## Density of states near the Fermi level, work function and surface energy of films with (100) faces

Using LDA in CP2K, we calculated the density of states near the Fermi level, work function and surface energy of 12 films with (100) faces, and the results are listed below.

| crystal | crystal structure | film | DOS within 0.2 eV of the Fermi level (states/eV per atom) | work function (eV) | surface energy (J/m²) |
|---|---|---|---|---|---|
| Si2Ge2SnC(100) | Imm2 | 5.4 Å | 0.30 | 4.9 | 0.9 |
| NiGe(100) | Pnma | 10.6 Å | 0.42 | 4.6 | 2.3 |
| TiNiSi2(100) | Pmn2_1 | 7.6 Å | 0.44 | 4.5 | 1.8 |
| ScBSe3(100) | I-4m2 | 5.4 Å | 0.54 | 4.9 | 1.0 |
| VO2(100) | P4_2/mnm | 9.1 Å | 0.64 | 6.0 | 1.0 |
| LaNi2Ge2(100) | I4/mmm | 8.3 Å | 0.65 | 4.0 | 1.5 |
| TiAl2Cu(100) | Pmn2_1 | 8.2 Å | 0.71 | 4.5 | 1.9 |
| Ti2SiGe(100) | C2/m | 8.7 Å | 0.72 | 3.9 | 1.4 |
| Ti4CN(100) | I-4m2 | 4.2 Å | 0.80 | 3.7 | 2.3 |
| CoGe(100) | C2/m | 5.6 Å | 0.81 | 4.3 | 2.2 |
| TiSi2(100) | Cmcm | 3.5 Å | 1.14 | 4.6 | 2.5 |
| Zr3Si2(100) | P4/mbm | 3.6 Å | 1.17 | 4.0 | 2.6 |

The highest surface energy in the table belongs to Zr3Si2(100) (2.6 J/m²). The lowest surface energy belongs to Si2Ge2SnC(100) (0.9 J/m²). A higher density of states near the Fermi level mostly comes with a higher surface energy in this table, though not in every case. Exceptions exist. Take Ti2SiGe(100): its density of states near the Fermi level, 0.72 states/eV per atom, is higher than that of NiGe(100), 0.42 states/eV per atom. Yet its surface energy, 1.4 J/m², is lower than that of NiGe(100), 2.3 J/m².